Fermi velocity, density of states near the Fermi level, band gap and lattice parameter a computed for a set of crystals with the zinc-blende structure

We ran PBE calculations in Quantum ESPRESSO on 15 crystals with the zinc-blende structure and collected their Fermi velocity, density of states near the Fermi level, band gap and lattice parameter a in the table below.

```
crystal	mean Fermi velocity (×10⁵ m/s)	DOS within 0.2 eV of the Fermi level (states/eV per atom)	band gap (eV)	a (Å)
InSi	6.61	0.71	0.00	6.1080
TlSe	4.23	0.68	0.00	6.7355
WC	4.46	0.52	0.00	4.7019
LuS	5.95	0.50	0.00	5.9403
BiSb	5.19	0.49	0.00	7.1308
AgSe	4.81	0.94	0.00	5.9611
CaSi	1.23	3.31	0.00	6.7915
WP	3.44	1.41	0.00	5.4212
AsTe	6.60	0.75	0.00	6.6354
CoSi	5.62	0.51	0.00	5.0864
WN	4.72	0.94	0.00	4.6617
CoGe	4.83	0.67	0.00	5.2632
PtSi	9.46	0.41	0.00	5.4268
NiSi	8.29	0.49	0.00	5.1480
PdSb	7.71	0.76	0.00	6.0219
```

In this table, the density of states near the Fermi level and the lattice parameter a show no clear relation to each other. Although TlSe and CoGe are close in density of states near the Fermi level (0.68 states/eV per atom and 0.67 states/eV per atom), they are well apart in lattice parameter a (6.7355 Å and 5.2632 Å).

The 3 crystals that contain tungsten have a mean lattice parameter a of 4.9283 Å. The others average 6.0207 Å. No crystal in the table has a lattice parameter a above that of BiSb (7.1308 Å) or below that of WN (4.6617 Å).